This memo covers 13 crystals of space group P3m1. Their minimum optical phonon frequency, Young's modulus, bulk modulus and Poisson's ratio come from PBEsol calculations run in the unnamed plane-wave code and are given in the table that follows.

\begin{tabular}{lrrrr}
\hline
crystal & min. optical phonon at Γ (cm⁻¹) & Young's modulus (GPa) & bulk modulus (GPa) & Poisson's ratio \\
\hline
LiCuBrCl & 37.3 & 25.17 & 37.5 & 0.3882 \\
MgHgTe2 & 25.6 & 32.67 & 38.5 & 0.3587 \\
Mg2CdHgTe4 & 20.9 & 33.36 & 38.6 & 0.3558 \\
In3Bi2P & 20.8 & 42.20 & 41.5 & 0.3305 \\
AlIn2Sb2P & 32.4 & 64.83 & 52.0 & 0.2922 \\
Mg2ZnCdO4 & 54.0 & 94.10 & 118.2 & 0.3673 \\
Ga4SbAs2P & 39.3 & 95.62 & 65.5 & 0.2567 \\
In2Ni2Au & 87.4 & 117.47 & 128.1 & 0.3471 \\
Ga5InP6 & 42.7 & 118.41 & 80.3 & 0.2543 \\
TiMo2SiC4 & 111.7 & 150.13 & 209.5 & 0.3806 \\
Al3CoAg & 146.6 & 183.96 & 125.5 & 0.2556 \\
TaMoN & 104.8 & 275.33 & 283.1 & 0.3379 \\
WSiN2 & 192.3 & 327.23 & 298.6 & 0.3173 \\
\hline
\end{tabular}

Of the crystals listed, WSiN2 has the highest minimum optical phonon frequency (192.3 cm⁻¹) and In3Bi2P has the lowest minimum optical phonon frequency (20.8 cm⁻¹). Sorting by minimum optical phonon frequency and by bulk modulus gives broadly similar orders, since crystals with a higher minimum optical phonon frequency tend to have a higher bulk modulus. LiCuBrCl and In3Bi2P go against this tendency. The minimum optical phonon frequency of LiCuBrCl (37.3 cm⁻¹) is higher than that of In3Bi2P (20.8 cm⁻¹), yet its bulk modulus (37.5 GPa) is lower than the bulk modulus of In3Bi2P (41.5 GPa). The mean minimum optical phonon frequency is 33.8 cm⁻¹ among the 4 crystals that contain phosphorus and 86.7 cm⁻¹ among those that do not.